Mean nearest-neighbour distance and work function for a set of films with (010) faces

Here you find 9 films with (010) faces. For each of them, the mean nearest-neighbour distance and work function were calculated with PBEsol in Quantum ESPRESSO, and the table shows the results.

\begin{tabular}{lrrrr}
\hline
crystal & crystal structure & film & mean nearest-neighbour distance (Å) & work function (eV) \\
\hline
RuWO4(010) & Cmmm & 6.8 Å & 1.943 & 5.50 \\
NiPt2Ir(010) & – & 8 Å, Ni at the surface & 2.554 & 5.21 \\
Co2W2BP(010) & Pmn2\_1 & 17.5 Å & 2.216 & 5.04 \\
Ta3CN2(010) & Ama2 & 4.5 Å & 1.999 & 4.66 \\
Pd3P(010) & Pnma & 11.1 Å & 2.307 & 4.55 \\
Al3Ni(010) & C2/m & 4.2 Å & 2.589 & 4.50 \\
CoNiSiGe(010) & Pmc2\_1 & 5.8 Å & 2.243 & 4.37 \\
TiSi(010) & Pnma & 7.2 Å & 2.435 & 4.01 \\
ZrHf4N5(010) & Immm & 9.0 Å & 2.180 & 2.27 \\
\hline
\end{tabular}

No clear connection between the work function and the mean nearest-neighbour distance can be seen in this table.